The table below lists the density of states near the Fermi level, surface energy and work function of 10 films with (311) faces, calculated with PBEsol in Quantum ESPRESSO 7.5.

| crystal | crystal structure | film | DOS within 0.2 eV of the Fermi level (states/eV per atom) | surface energy (J/m²) | work function (eV) |
|---|---|---|---|---|---|
| Mo(311) | bcc | 5.7 Å | 0.99 | 3.469 | 4.049 |
| Rh(311) | fcc | 3.4 Å | 1.96 | 2.842 | 4.821 |
| Nb(311) | bcc | 5.5 Å | 1.45 | 2.784 | 3.713 |
| Cu3Pt(311) | Cu3Au type | 6.6 Å | 0.42 | 2.081 | 4.939 |
| Pd(311) | fcc | 10.5 Å | 2.12 | 1.981 | 5.044 |
| Cu(311) | fcc | 14.0 Å | 0.32 | 1.943 | 4.576 |
| Al2Pt(311) | antifluorite | 10.7 Å | 0.47 | 1.884 | 4.433 |
| Au(311) | fcc | 8.6 Å | 0.32 | 1.226 | 5.162 |
| La(311) | fcc | 10.8 Å | 1.71 | 0.950 | 2.998 |
| Sr(311) | bcc | 9.4 Å | 1.48 | 0.455 | 2.521 |

Au(311) has the largest work function in the table, 5.162 eV, and Sr(311) the smallest, 2.521 eV. I don't see a clear connection between the density of states near the Fermi level and the work function in these results.